Crystals that contain lutetium: calculated mean nearest-neighbour distance, effective electron mass and effective hole mass

For 19 crystals that contain lutetium, the mean nearest-neighbour distance, effective electron mass and effective hole mass were determined by calculation. The method was PBE and the code was Quantum ESPRESSO.

\begin{tabular}{lrrrr}
\hline
crystal & structure & mean nearest-neighbour distance (Å) & electron mass (mₑ) & hole mass (mₑ) \\
\hline
Lu2Si2O7 & C2/m & 1.739 & 0.463 & 2.792 \\
LuYV2O8 & I-4m2 & 1.810 & 1.172 & 4.246 \\
LuYV2O8 & I-4 & 1.833 & 2.547 & 2.163 \\
LaLuAl2O6 & P-3m1 & 1.951 & 0.394 & 1.786 \\
LuYAl2O6 & I-42m & 1.963 & 0.733 & 1.068 \\
LuYTa2O8 & P2 & 1.977 & 2.635 & 1.792 \\
LuGaO3 & C2/m & 1.997 & 0.355 & 2.370 \\
LaLuAl2O6 & I-42m & 1.999 & 0.774 & 1.055 \\
LaLuAl2O6 & P4/mmm & 2.010 & 0.539 & 0.843 \\
Lu2GaInO6 & P-6m2 & 2.064 & 0.344 & 1.197 \\
BaCaLuAsO6 & F-43m & 2.090 & 0.388 & 1.319 \\
LuScO3 & P3m1 & 2.151 & 1.046 & 0.821 \\
LuYO3 & R-3c & 2.169 & 0.472 & 0.785 \\
Lu2O3 & P-3m1 & 2.203 & 0.402 & 0.775 \\
LaLu2ScO6 & P3m1 & 2.218 & 1.647 & 1.400 \\
LaLu2YO6 & P4/mmm & 2.255 & 0.799 & 0.655 \\
LaLuY2N3F3 & Pm & 2.288 & 0.887 & 0.932 \\
LaLuY2O6 & P3m1 & 2.302 & 1.718 & 1.242 \\
LaLuSe3 & P2\_1/m & 2.811 & 0.598 & 0.639 \\
\hline
\end{tabular}

On the whole, the data show an inverse tendency, with a smaller effective hole mass mostly found alongside a larger mean nearest-neighbour distance. One exception is LaLu2ScO6 relative to LaLuAl2O6 (P4/mmm). The mean nearest-neighbour distance is 2.218 Å for LaLu2ScO6 and 2.010 Å for LaLuAl2O6 (P4/mmm), but the effective hole mass of LaLu2ScO6, 1.400 mₑ, is larger than the 0.843 mₑ of LaLuAl2O6 (P4/mmm). The tendency is broken too by LaLuY2O6 relative to LuScO3: despite the larger mean nearest-neighbour distance of LaLuY2O6 (2.302 Å, against 2.151 Å for LuScO3), the effective hole mass of LaLuY2O6 (1.242 mₑ) is larger than that of LuScO3 (0.821 mₑ). Values of the mean nearest-neighbour distance range from 1.739 Å for Lu2Si2O7 to 2.811 Å for LaLuSe3. LuYV2O8 (I-4m2) and LuYV2O8 (I-4) have nearly the same mean nearest-neighbour distance (1.810 Å and 1.833 Å) but clearly different values of the effective hole mass (4.246 mₑ and 2.163 mₑ).